Minimum optical phonon frequency, formation energy and mean nearest-neighbour distance of crystals that contain phosphorus

The table below lists the minimum optical phonon frequency, formation energy and mean nearest-neighbour distance of 14 crystals that contain phosphorus, calculated with LDA in CP2K 2026.2. The mean atomic mass needs no calculation of this kind, since it follows from the formula of each crystal.

```
crystal    structure  min. optical phonon at Γ (cm⁻¹)  formation energy (eV/atom)  mean atomic mass (u)  mean nearest-neighbour distance (Å)
AlP3N4          Pmm2                           -403.3                      -0.065                    22                                 1.72
Al2PN          P-6m2                           -315.4                      -0.097                    25                                 2.09
Al2PN           P3m1                            149.7                      -0.859                    25                                 2.01
ScAlP2          P3m1                             69.2                      -0.734                    33                                 2.39
YP6            Pm-3m                           -179.9                       0.910                    39                                 2.33
Al2AsP         P-4m2                            118.8                      -0.562                    40                                 2.38
Zn2PH          P-6m2                           -427.7                       0.120                    41                                 2.26
AlInP2         P-4m2                             99.5                      -0.419                    51                                 2.40
Cr3GaP         Pm-3m                            -65.9                       0.485                    51                                 2.27
Zn2PBr           R3m                             48.7                      -0.482                    60                                 2.33
GaIn2P3        I-4m2                             63.3                      -0.267                    65                                 2.44
In2PN           P3m1                             58.3                      -0.030                    69                                 2.25
PTeI            P3m1                             91.2                      -0.167                    95                                 2.77
In4SbAs2P       P3m1                             30.1                      -0.150                    95                                 2.61
```

Of all the crystals here, Al2PN (P3m1) has the highest minimum optical phonon frequency (149.7 cm⁻¹), while Zn2PH has the lowest (-427.7 cm⁻¹). On the whole, the formation energy tends to be lower where the minimum optical phonon frequency is higher. This does not hold for Cr3GaP and AlP3N4. Although Cr3GaP has a higher minimum optical phonon frequency, -65.9 cm⁻¹ against -403.3 cm⁻¹, its formation energy of 0.485 eV/atom is higher than the -0.065 eV/atom of AlP3N4.

To read the phonon table: negative frequencies are imaginary frequencies. When one appears, the structure cannot be stable in this form.